# Fermi velocity, density of states near the Fermi level and degree of spin polarisation near the Fermi level of crystals of space group P4/mmm: calculated values

For 11 crystals of space group P4/mmm, the Fermi velocity, density of states near the Fermi level and degree of spin polarisation near the Fermi level were computed with PW91 in FLEUR, and the results appear in the table. All crystal structures had been relaxed beforehand using PBE.

```
crystal  mean Fermi velocity (×10⁵ m/s)  DOS within 0.2 eV of the Fermi level (states/eV per atom)  degree of spin polarisation (%)
FeNi2Mo                            3.38                                                      0.800                            27.21
NiPt                               3.16                                                      1.459                            53.76
MnFeNi2                            3.43                                                      0.762                            38.60
CrInCN                             3.79                                                      0.503                            51.47
FeCo3                              3.10                                                      1.069                            66.89
Al2CoCu                            5.47                                                      0.391                             1.36
MnNi                               3.34                                                      0.757                            61.39
MnAl2Ag                            4.31                                                      0.452                            12.85
AlFeNi2                            3.14                                                      0.803                            51.02
CaCoO2                             2.66                                                      0.775                            73.52
MnAl2Ni                            4.39                                                      0.453                            22.31
```

Where the Fermi velocity was higher, the degree of spin polarisation near the Fermi level was usually lower. Not every pair followed this tendency. CrInCN had the higher Fermi velocity (3.79 ×10⁵ m/s against 3.38 ×10⁵ m/s for FeNi2Mo), yet its degree of spin polarisation near the Fermi level was higher: 51.47 % against 27.21 %.